### Results for films with (11-20) faces that contain phosphorus: band gap and electron affinity

With PBE in Quantum ESPRESSO, the band gap and electron affinity were calculated for 15 films with (11-20) faces that contain phosphorus, and the table collects the results.

```
crystal            crystal structure    film  band gap (eV)  electron affinity (eV)
Ga3AsPN(11-20)                  P3m1   3.7 Å          2.198                    3.43
Mg2PCl(11-20)                   P3m1   4.0 Å          1.827                    3.29
Ga2In3AsP4(11-20)                R3m   4.1 Å          1.788                    3.65
Ga2SbP(11-20)                    R3m   4.1 Å          1.445                    3.75
Al2Ga3AsP4(11-20)                R3m   7.9 Å          1.288                    4.16
AlInP2(11-20)                    R3m  16.2 Å          1.254                    4.11
CdSnSbP(11-20)                   R3m   4.4 Å          0.928                    4.16
In3As2P(11-20)                  P3m1   8.6 Å          0.924                    4.09
In5As4P(11-20)                   R3m   8.7 Å          0.852                    4.11
In3Sb2P(11-20)                  P3m1   9.1 Å          0.785                    3.97
Ga2PN(11-20)                     R3m   5.3 Å          0.675                    4.52
AlInAsP(11-20)                   R3m   6.2 Å          0.533                    4.73
Ga2In3As4P(11-20)                R3m   6.3 Å          0.527                    4.48
Ga5SbAs2P2(11-20)                R3m   6.1 Å          0.377                    4.69
BeGeAsP(11-20)                   R3m   7.6 Å          0.354                    4.76
```

The band gap of Ga3AsPN(11-20), 2.198 eV, is the largest in the table, and that of BeGeAsP(11-20), 0.354 eV, is the smallest. Where the band gap is larger, the electron affinity is mostly smaller. The tendency does not hold for Al2Ga3AsP4(11-20) and In3Sb2P(11-20): the band gap of Al2Ga3AsP4(11-20) is larger (1.288 eV against 0.785 eV), but its electron affinity, 4.16 eV, is larger than that of In3Sb2P(11-20), 3.97 eV.